## Crystals that contain nickel compared by bulk modulus, Poisson's ratio and minimum optical phonon frequency

Below are bulk modulus, Poisson's ratio and minimum optical phonon frequency for 10 crystals that contain nickel. All values come from PBEsol calculations run in VASP.

```
crystal	bulk modulus (GPa)	Poisson's ratio	min. optical phonon at Γ (cm⁻¹)
Zr2NiPt (Amm2)	167	0.369	117
NiRuSi4 (P4/mmm)	170	0.369	131
ZrNi3 (Cu3Au type)	189	0.335	158
TiNiRuSi2 (I-4m2)	191	0.326	138
ZnNi (P4/mmm)	172	0.315	225
TiAl3Ni4 (Im-3m)	175	0.305	116
Co2NiRh (Pmm2)	239	0.298	128
NiPtRu2 (P4/mmm)	301	0.298	91
TiAlNiRu (P4mm)	199	0.291	171
BeFeNiSi (F-43m)	233	0.283	275
```

Most crystals with a higher bulk modulus have a lower Poisson's ratio, with some exceptions. The trend does not always hold. ZrNi3 has a higher bulk modulus than ZnNi (189 GPa against 172 GPa), yet its Poisson's ratio is higher: 0.335 compared with 0.315.

The tendency likewise fails for TiNiRuSi2 and TiAl3Ni4. With 191 GPa against 175 GPa, TiNiRuSi2 has the higher bulk modulus, while its Poisson's ratio (0.326) is higher than that of TiAl3Ni4 (0.305). At 301 GPa, the bulk modulus of NiPtRu2 is the highest in the table. At 167 GPa, that of Zr2NiPt is the lowest.